Density, formation energy and mean nearest-neighbour distance computed for crystals that contain niobium

The table lists density, formation energy and mean nearest-neighbour distance for 14 crystals that contain niobium, calculated with r2SCAN in the unnamed code. The mean atomic mass is not a calculated result. It follows directly from the chemical formula.

```json
[
  {"crystal": "Ta5Nb", "structure": "R-3m", "density (g/cm³)": 14.9, "mean atomic mass (u)": 166.28, "formation energy (eV/atom)": 0.107, "mean nearest-neighbour distance (Å)": 2.829},
  {"crystal": "TiTa2NbN4", "structure": "R3m", "density (g/cm³)": 11.2, "mean atomic mass (u)": 69.84, "formation energy (eV/atom)": -1.262, "mean nearest-neighbour distance (Å)": 2.163},
  {"crystal": "TaNb5N6", "structure": "P-62m", "density (g/cm³)": 9.3, "mean atomic mass (u)": 60.79, "formation energy (eV/atom)": -1.336, "mean nearest-neighbour distance (Å)": 2.223},
  {"crystal": "TaNb3PN3", "structure": "Pm", "density (g/cm³)": 9.1, "mean atomic mass (u)": 66.58, "formation energy (eV/atom)": -1.050, "mean nearest-neighbour distance (Å)": 2.277},
  {"crystal": "TiTaNb2C4", "structure": "P4/mmm", "density (g/cm³)": 8.8, "mean atomic mass (u)": 57.83, "formation energy (eV/atom)": -0.826, "mean nearest-neighbour distance (Å)": 2.221},
  {"crystal": "Ti2NbMo3N6", "structure": "P3m1", "density (g/cm³)": 7.8, "mean atomic mass (u)": 46.71, "formation energy (eV/atom)": -0.937, "mean nearest-neighbour distance (Å)": 2.130},
  {"crystal": "Ti2NbVGe8", "structure": "C222", "density (g/cm³)": 7.3, "mean atomic mass (u)": 68.39, "formation energy (eV/atom)": -0.300, "mean nearest-neighbour distance (Å)": 2.599},
  {"crystal": "BaSrNb6O12", "structure": "R3m", "density (g/cm³)": 6.7, "mean atomic mass (u)": 48.72, "formation energy (eV/atom)": -2.407, "mean nearest-neighbour distance (Å)": 2.124},
  {"crystal": "NbAl", "structure": "P4/mmm", "density (g/cm³)": 6.0, "mean atomic mass (u)": 59.94, "formation energy (eV/atom)": -0.345, "mean nearest-neighbour distance (Å)": 2.827},
  {"crystal": "TiNbMo2Si8", "structure": "Pm", "density (g/cm³)": 5.5, "mean atomic mass (u)": 46.45, "formation energy (eV/atom)": -0.262, "mean nearest-neighbour distance (Å)": 2.535},
  {"crystal": "NbAl10W", "structure": "P312", "density (g/cm³)": 4.9, "mean atomic mass (u)": 45.55, "formation energy (eV/atom)": -0.218, "mean nearest-neighbour distance (Å)": 2.755},
  {"crystal": "BaCa3Nb2Al2O12", "structure": "I4mm", "density (g/cm³)": 4.8, "mean atomic mass (u)": 34.47, "formation energy (eV/atom)": -3.184, "mean nearest-neighbour distance (Å)": 2.057},
  {"crystal": "RbCa2Nb3O10", "structure": "P4/mmm", "density (g/cm³)": 4.4, "mean atomic mass (u)": 37.77, "formation energy (eV/atom)": -3.014, "mean nearest-neighbour distance (Å)": 2.061},
  {"crystal": "ScNb3Al12", "structure": "P4mm", "density (g/cm³)": 4.2, "mean atomic mass (u)": 40.47, "formation energy (eV/atom)": -0.415, "mean nearest-neighbour distance (Å)": 2.767}
]
```

Density ranges from 4.2 g/cm³ for ScNb3Al12 to 14.9 g/cm³ for Ta5Nb. In general, where the density is higher, the mean atomic mass is higher too. The tendency does not hold for Ti2NbMo3N6 compared with NbAl. Although the density of Ti2NbMo3N6 is higher (7.8 g/cm³ against 6.0 g/cm³), its mean atomic mass, 46.71 u, is lower than the 59.94 u of NbAl. The volume per atom is 16.725 Å³ for NbAl and 9.960 Å³ for Ti2NbMo3N6. This difference accounts for the lower density of NbAl, despite its heavier atoms, because density equals mean atomic mass over volume per atom. Averaged over the 5 crystals that contain tantalum, the density is 10.7 g/cm³. Averaged over the rest, it is 5.7 g/cm³.